**Films with (111) faces, calculated work function and density of states near the Fermi level**

For 18 films with (111) faces we calculated the work function and density of states near the Fermi level with PBEsol in VASP. The values are set out in the following table. The geometries used here are those obtained from an earlier relaxation with PBE.

| crystal | crystal structure | film | work function (eV) | DOS within 0.2 eV of the Fermi level (states/eV per atom) |
|---|---|---|---|---|
| Sr2CoH6(111) | Fm-3m | 8.6 Å | 1.2 | 0.26 |
| Ti2Ta9(111) | – | 10 Å, Ti at the surface | 3.4 | 1.43 |
| Ta9Nb2(111) | – | 10 Å, Nb at the surface | 3.8 | 1.22 |
| ScBe3B2(111) | – | 11 Å, Sc at the surface | 3.8 | 0.38 |
| TiBe3B2(111) | – | 11 Å, Ti at the surface | 3.9 | 0.41 |
| Fe(111) | bcc | 9.0 Å | 4.0 | 1.14 |
| Mg2AgAu(111) | – | 7 Å, Mg at the surface | 4.1 | 0.40 |
| LuGa3(111) | Cu3Au type | 12.2 Å | 4.2 | 0.40 |
| NbZn3(111) | Cu3Au type | 9.1 Å | 4.3 | 0.70 |
| Tl2WCl6(111) | Fm-3m | 17.4 Å | 4.5 | 1.22 |
| Be2B(111) | – | 11 Å, Be at the surface | 4.6 | 0.32 |
| Ag(111) | fcc | 9.6 Å | 4.6 | 0.31 |
| Fe3Pd(111) | Cu3Au type | 6.5 Å | 4.8 | 1.35 |
| Fe3Pt(111) | Cu3Au type | 4.3 Å | 4.9 | 1.27 |
| Cu3Pt(111) | Cu3Au type | 8.6 Å | 5.1 | 0.38 |
| Co(111) | fcc | 10.2 Å | 5.1 | 1.17 |
| CoSi2(111) | fluorite | 15.5 Å | 5.1 | 0.46 |
| Pt(111) | fcc | 11.5 Å | 5.8 | 2.08 |

No clear trend links work function with density of states near the Fermi level across these crystals. The highest density of states near the Fermi level belongs to Pt(111) (2.08 states/eV per atom) and the lowest to Sr2CoH6(111) (0.26 states/eV per atom). For the 3 entries that contain beryllium, the mean density of states near the Fermi level is 0.37 states/eV per atom. The remaining entries have a mean of 0.92 states/eV per atom.